# Results for crystals that contain magnesium, elastic constant C11, minimum direct gap and Poisson's ratio

The table below lists the elastic constant C11, minimum direct gap and Poisson's ratio of 9 crystals that contain magnesium, all calculated with PBEsol in VASP.

| crystal | structure | C11 (GPa) | minimum direct gap (eV) | Poisson's ratio |
|---|---|---|---|---|
| SrMgTi2O6 | Fm-3m | 355 | 1.9 | 0.2631 |
| MgSiN2 | P3m1 | 298 | 1.5 | 0.2786 |
| Ca2MgSO6 | Fm-3m | 289 | 2.9 | 0.2365 |
| Mg4TiN4 | P-43m | 251 | 2.7 | 0.2530 |
| Mg2Cd2TeS3 | R3m | 80 | 0.3 | 0.3599 |
| Mg3Hg2Se5 | I-4m2 | 74 | 0.6 | 0.3642 |
| MgSnAs2 | I-42d | 70 | 0.5 | 0.3161 |
| MgBeCd2Te4 | P3m1 | 60 | 1.2 | 0.3438 |
| Mg3PbSe4 | P-43m | 51 | 1.8 | 0.4491 |

There is a general tendency for the Poisson's ratio to be lower where the minimum direct gap is larger, with some exceptions. The trend breaks for Mg3PbSe4 relative to MgSnAs2, where a larger minimum direct gap (1.8 eV rather than 0.5 eV) comes with a Poisson's ratio that is higher, namely 0.4491 rather than 0.3161.

These results do not show whether each crystal can be made in practice, and some of them exist only on paper.